Calculations with HSEsol in VASP give the minimum direct gaps of the 15 crystals of four elements shown in the table. These calculations start from structures relaxed with r2SCAN. The mean atomic mass column is derived from the formula of each crystal, not calculated.

| crystal | structure | minimum direct gap (eV) | mean atomic mass (u) |
|---|---|---|---|
| GeSn4PbTe6 | C2/m | 0.4 | 126.7 |
| CdAg2GeTe4 | I-42m | 0.4 | 113.9 |
| SrSn2PbSe6 | Imm2 | 0.6 | 100.6 |
| KSnI2Br | Amm2 | 0.9 | 98.3 |
| ZrSn2Pb3O9 | Pmm2 | 3.4 | 72.9 |
| KHf2BiO6 | I-42m | 3.5 | 70.1 |
| LiInPb2O6 | P-31m | 1.0 | 63.2 |
| Ba2TaGaO6 | Fm-3m | 5.4 | 62.1 |
| Ba2NbInO6 | Fm-3m | 5.1 | 57.8 |
| Ba2TiSnO6 | Fm-3m | 4.5 | 53.7 |
| TaNbSb2O10 | Pm | 3.7 | 48.4 |
| Mg3Zn3Se2S4 | P3m1 | 2.7 | 46.3 |
| ScAl2InN4 | P3m1 | 2.8 | 33.7 |
| LaScAl2O6 | P-3m1 | 5.2 | 33.4 |
| KYTi2O6 | Amm2 | 4.2 | 32.0 |

A higher mean atomic mass mostly goes with a smaller minimum direct gap in this table. An exception: Ba2TaGaO6 has a higher mean atomic mass than ScAl2InN4 (62.1 u and 33.7 u), but the minimum direct gap of Ba2TaGaO6, 5.4 eV, is larger than that of ScAl2InN4, 2.8 eV. Likewise, KHf2BiO6 has a higher mean atomic mass than Mg3Zn3Se2S4, 70.1 u against 46.3 u, while the minimum direct gap of KHf2BiO6 is larger than that of Mg3Zn3Se2S4, 3.5 eV against 2.7 eV. Compare LiInPb2O6 and Ba2TaGaO6. Their mean atomic masses are close (63.2 u and 62.1 u), while their minimum direct gaps are not (1.0 eV and 5.4 eV). The 9 crystals that contain oxygen have a mean minimum direct gap of 4.0 eV. The others have a mean of 1.3 eV.